Below are the mean nearest-neighbour distance and density of 13 crystals of space group F-43m. The calculations used PET-OMAD-S as implemented in UPET 0.3.1. No calculation is needed for the mean atomic mass, since the formula determines it.

| crystal | mean nearest-neighbour distance (Å) | density (g/cm³) | mean atomic mass (u) |
|---|---|---|---|
| LaTiAlSnO6 | 2.067 | 6.28 | 42.8 |
| LiTi4CuS8 | 2.295 | 3.52 | 37.0 |
| CsKTl2F6 | 2.450 | 5.43 | 69.5 |
| AlInAs2 | 2.512 | 4.75 | 72.9 |
| Au8S | 2.589 | 15.67 | 178.6 |
| LaMgNi4 | 2.609 | 7.61 | 66.3 |
| LiGaAuPt | 2.683 | 13.08 | 117.2 |
| InAlSb2 | 2.714 | 5.04 | 96.3 |
| CsKInAgCl6 | 2.762 | 3.66 | 60.7 |
| LiCdPtSn | 2.813 | 10.50 | 108.3 |
| LiMg2Ge | 2.883 | 2.88 | 32.0 |
| Cd2AuSn | 3.016 | 10.63 | 135.1 |
| LiMgIn2 | 3.058 | 4.92 | 65.2 |

Sorting the rows by mean nearest-neighbour distance leaves the mean atomic mass without any recognisable pattern. The mean nearest-neighbour distance is largest for LiMgIn2, at 3.058 Å, and smallest for LaTiAlSnO6, at 2.067 Å. With a mean nearest-neighbour distance of 2.589 Å for Au8S and 2.609 Å for LaMgNi4, the two are close, yet their mean atomic masses differ: 178.6 u against 66.3 u. Whether all of these crystals can be made is not shown by such calculations. Some exist only on paper.